**Computed work function and density of states near the Fermi level across films that contain nickel**

The table lists the work function and density of states near the Fermi level of 11 films that contain nickel, calculated with PBEsol in VASP 6.6.1. The crystal structures were relaxed beforehand with PBE.

| crystal | crystal structure | film | work function (eV) | DOS within 0.2 eV of the Fermi level (states/eV per atom) |
|---|---|---|---|---|
| Fe3Ni2(0001) | R-3m | 4.1 Å | 4.769 | 1.2 |
| NiB(001) | Cmcm | 6.0 Å | 5.222 | 0.4 |
| LiNiO2(001) | I4_1/amd | 6.3 Å | 5.078 | 0.6 |
| NiPd(11-20) | R-3m | 6.7 Å | 4.624 | 1.7 |
| NiRu(101) | P4/mmm | 8.5 Å | 5.254 | 1.5 |
| Al4Ni3(001) | C2/m | 9.1 Å | 4.518 | 0.6 |
| Fe2Ni(10-10) | P-3m1 | 3.5 Å | 4.207 | 1.2 |
| Ti2CoNiSi2(100) | Pmn2_1 | 7.3 Å | 4.521 | 1.1 |
| Fe3CoNiPd(010) | Amm2 | 5.6 Å | 4.742 | 1.1 |
| ZrHfNiP(010) | P2_1/m | 3.6 Å | 3.643 | 1.2 |
| NiSi2(110) | fluorite | 11.5 Å | 4.677 | 0.3 |

Across the table, the density of states near the Fermi level says little about the work function. NiPd(11-20) has the highest density of states near the Fermi level, 1.7 states/eV per atom, while NiSi2(110) has the lowest, 0.3 states/eV per atom.